I ran LDA calculations in VASP for 8 crystals of two elements, and the table collects their band gap and effective electron mass. The crystal structures were relaxed with PBEsol before these calculations.

| crystal | structure | band gap (eV) | electron mass (mₑ) |
|---|---|---|---|
| SiO2 | P2_1/c | 5.50 | 0.5 |
| SiO2 | P4_32_12 | 5.31 | 0.5 |
| Si3N4 | P31c | 4.53 | 0.7 |
| BaCl2 | P-62m | 4.25 | 0.6 |
| HfO2 | P2_1/c | 3.86 | 1.3 |
| TiO2 | P2_1/c | 2.15 | 1.8 |
| CuP2 | P2_1/c | 0.77 | 0.7 |
| Sn3N4 | P31c | 0.30 | 0.1 |

I looked for a link between effective electron mass and band gap here and did not find a clear one.